**Shear modulus and elastic constant C33 of crystals of space group P4/mmm**

The table lists the shear modulus and elastic constant C33 of 11 crystals of space group P4/mmm, all calculated with PET-OMat-S in UPET.

| crystal | shear modulus (GPa) | C33 (GPa) |
|---|---|---|
| MoTe2O9 | 128.6 | 481 |
| HfSiN2 | 65.0 | 368 |
| TiNbAl2Ru4 | 97.5 | 349 |
| TiNbAl2Co4 | 108.3 | 320 |
| La2AlFeO6 | 108.9 | 270 |
| Al4GaCo5 | 92.4 | 248 |
| ZnPt6Sn | 52.5 | 240 |
| CdCuO2 | 31.1 | 191 |
| Mn4Al5Ni | 84.2 | 177 |
| In4CoPd | 19.5 | 95 |
| Mn3Zn2In | 42.1 | 91 |

The elastic constant C33 ranges from 91 GPa for Mn3Zn2In to 481 GPa for MoTe2O9. As a rule, the crystals with the higher shear modulus also show the higher elastic constant C33. One exception involves La2AlFeO6 and HfSiN2. Although La2AlFeO6 has the higher shear modulus, with 108.9 GPa against 65.0 GPa, its elastic constant C33 of 270 GPa is lower than that of HfSiN2, 368 GPa.